Calculations with PBEsol in VASP 6.6.1 have given us the maximum zone-centre phonon frequency without LO shift, volume per atom and minimum optical phonon frequency of 9 crystals of space group P4/mmm, which are set out in the table below.

| crystal | max. phonon at Γ, no LO shift (cm⁻¹) | volume per atom (Å³) | min. optical phonon at Γ (cm⁻¹) |
|---|---|---|---|
| Cu5Ag | 248 | 12.28 | 80 |
| PdMoSi2 | 340 | 13.74 | 52 |
| LaNbC2 | 577 | 14.46 | -451 |
| HfTaMo2 | 211 | 16.97 | 93 |
| Hg2SeS | 193 | 21.70 | 38 |
| CdSnSe2 | 129 | 24.21 | 40 |
| Sn4Se3S | 165 | 25.58 | -40 |
| CaMg2Pb | 206 | 27.14 | 78 |
| Tl3I2Br | 98 | 33.58 | 16 |

As the maximum zone-centre phonon frequency without LO shift becomes higher, the volume per atom generally becomes smaller, though a few crystals may depart from this pattern. The comparison between LaNbC2 and Cu5Ag runs the other way. Although the maximum zone-centre phonon frequency without LO shift of LaNbC2 is higher, at 577 cm⁻¹ against 248 cm⁻¹, its volume per atom is larger, at 14.46 Å³ against 12.28 Å³. Among these crystals, Tl3I2Br has the largest volume per atom, at 33.58 Å³, while Cu5Ag has the smallest, at 12.28 Å³.

This table reports the computed phonon frequencies, with imaginary frequencies given as negative numbers. Any such value indicates that the structure is not stable in its present form.